The table below lists the mean nearest-neighbour distance and surface energy of 9 films that contain palladium. All values were calculated with MACE-MPA-0 using MACE.

```
crystal         crystal structure    film  mean nearest-neighbour distance (Å)  surface energy (J/m²)
AuPdSn8(010)                 C222  11.5 Å                               2.8174                    0.3
In2Pd(010)                 I4/mmm   9.1 Å                               2.8801                    0.5
SrFePdGe2(100)              I-4m2   4.2 Å                               2.5757                    1.0
CoNiPd2(110)                 Pmm2   6.4 Å                               2.5019                    1.5
CoPd(11-20)               WC type   7.9 Å                               2.4500                    1.6
Pd2Pt(001)                 I4/mmm   5.9 Å                               2.7806                    1.6
FePd(11-20)               WC type   5.4 Å                               2.5120                    1.6
NiPdSi(10-10)               P-62m  10.6 Å                               2.3500                    1.7
CoNi2Pd(010)                 C2/m   3.9 Å                               2.4048                    2.0
```

Among the crystals in the table, In2Pd(010) has the largest mean nearest-neighbour distance (2.8801 Å), and NiPdSi(10-10) has the smallest mean nearest-neighbour distance (2.3500 Å). There is a tendency in the table for the surface energy to be lower where the mean nearest-neighbour distance is larger. An exception is Pd2Pt(001). Its mean nearest-neighbour distance (2.7806 Å) is larger than that of CoNiPd2(110) (2.5019 Å), while its surface energy (1.6 J/m²) is higher than that of CoNiPd2(110) (1.5 J/m²).